**Crystals that contain hafnium, calculated volume per atom and band gap on the k-point mesh**

VASP calculations with PBE+U gave the volume per atom and band gap on the k-point mesh of the 16 crystals that contain hafnium tabulated below. Zero stands for any gap under 0.1 eV.

| crystal | structure | volume per atom (Å³) | gap on the k-point mesh (eV) |
|---|---|---|---|
| GdHf2Al2 | P4_2/mnm | 21.6 | 0.0 |
| Cs2HfCo3F12 | R-3m | 17.7 | 3.2 |
| Hf2MnTl2F14 | C2/m | 16.5 | 0.2 |
| BaHfFe2O6 | R-3c | 15.6 | 2.9 |
| HfTlFeF7 | Cmcm | 15.4 | 4.2 |
| K2Hf4Cr2O13 | C2/m | 14.3 | 1.0 |
| Eu2ZrHfO6 | Fm-3m | 14.3 | 2.1 |
| HfNiAgF7 | Cmcm | 14.0 | 3.2 |
| La3HfNi5O14 | P321 | 13.4 | 1.4 |
| HfCr4Pb5O15 | Cmm2 | 13.1 | 0.6 |
| HfMn2O4 | P4_122 | 13.0 | 2.2 |
| Y4Hf3MnO14 | R-3m | 12.7 | 1.9 |
| Sr3HfCr2O9 | C2/m | 12.4 | 0.6 |
| Ca2HfMnO6 | Fm-3m | 12.1 | 2.3 |
| HfZnCoO4 | P4_322 | 12.0 | 2.5 |
| Li2HfCoF8 | I-4 | 10.9 | 4.0 |

- The band gap on the k-point mesh is largest for HfTlFeF7 and smallest for GdHf2Al2, at 4.2 eV and 0.0 eV.
- The volume per atom and the band gap on the k-point mesh show no clear relation in this table.
- Averaged over the 3 crystals that contain chromium, the band gap on the k-point mesh is 0.7 eV. Over the others it is 2.3 eV.